Calculated data: band gap, mean nearest-neighbour distance and ionisation energy of 11 films with (110) faces. Method: r2SCAN. Program: GPAW 26.7.0.

| crystal | crystal structure | film | band gap (eV) | mean nearest-neighbour distance (Å) | ionisation energy (eV) |
|---|---|---|---|---|---|
| HfO2(110) | P4_2/mnm | 10.4 Å | 3.248 | 2.021 | 7.27 |
| Al7As5N2(110) | – | 14 Å, N at the surface | 0.307 | 2.234 | 4.74 |
| CdGeP2(110) | I-42d | 4.0 Å | 1.426 | 2.307 | 5.82 |
| AlP(110) | zinc blende | 13.5 Å | 1.434 | 2.348 | 5.96 |
| LiGaSe2(110) | I-42d | 10.4 Å | 2.807 | 2.405 | 6.27 |
| AlAs(110) | zinc blende | 12.1 Å | 1.392 | 2.439 | 5.62 |
| GaAs(110) | – | 8 Å, As at the surface | 1.353 | 2.440 | 5.27 |
| SrMgSe2(110) | P4/mmm | 5.9 Å | 2.057 | 2.771 | 4.95 |
| SnSe(110) | rock salt | 12.6 Å | 0.725 | 2.773 | 4.52 |
| KCl(110) | – | 8 Å, K at the surface | 5.003 | 3.226 | 5.83 |
| RbBr(110) | rock salt | 9.9 Å | 4.480 | 3.374 | 5.72 |

The largest band gap is that of KCl(110), at 5.003 eV. The smallest band gap is that of Al7As5N2(110), at 0.307 eV. The band gap follows the ionisation energy in most cases. A higher ionisation energy tends to mean a larger band gap. AlP(110) goes against this: its ionisation energy is higher than that of RbBr(110) (5.96 eV against 5.72 eV), yet its band gap is smaller (1.434 eV against 4.480 eV). Split the table by whether the crystals contain arsenic. The 3 that do have a mean band gap of 1.017 eV. The others average 2.647 eV.